The table below lists the effective hole mass and electronic permittivity of 15 crystals that contain yttrium. All values were calculated with PBEsol in the unnamed plane-wave code.

| crystal | hole mass (mₑ) | electronic relative permittivity |
|---|---|---|
| Y2ScInN4 (R3m) | 0.4 | 9.95 |
| YScGaN3 (P3m1) | 0.6 | 9.78 |
| Y2ScInN4 (C2/m) | 0.7 | 9.50 |
| YSc2In2N5 (R-3m) | 0.4 | 9.23 |
| YGaN2 (R-3m) | 0.7 | 9.08 |
| Y2Au2S3O (Pm) | 0.8 | 7.60 |
| YAlBN3 (P3m1) | 0.9 | 6.94 |
| Y2Si2S7 (C2/m) | 0.8 | 6.36 |
| Na3Y3Se5S (Cm) | 0.4 | 6.07 |
| Na3Y3Se2S4 (P-1) | 0.5 | 5.65 |
| YV2AlO8 (I-4) | 1.6 | 5.64 |
| LaY2Cu3O6 (C2/m) | 1.8 | 5.04 |
| Y3NbO7 (Pnma) | 3.1 | 4.83 |
| LuYIn2O6 (Imm2) | 1.3 | 4.65 |
| YScAl2O6 (Imm2) | 1.1 | 4.39 |

The electronic permittivity ranges from 4.39 for YScAl2O6 to 9.95 for Y2ScInN4 (R3m). In general, the effective hole mass tends to be smaller where the electronic permittivity is higher. This is a tendency, not a strict rule. The trend does not hold everywhere. Compared with Na3Y3Se5S, Y2ScInN4 (C2/m) has a higher electronic permittivity (9.50 against 6.07), but its effective hole mass is larger (0.7 mₑ against 0.4 mₑ). If Na3Y3Se2S4 is compared with YV2AlO8, almost equal values of electronic permittivity are found, 5.65 and 5.64. The effective hole mass is clearly different, though: 0.5 mₑ and 1.6 mₑ. The table can be split into the 6 crystals that contain nitrogen and the rest. The mean electronic permittivity is 9.08 for the first group and 5.58 for the second.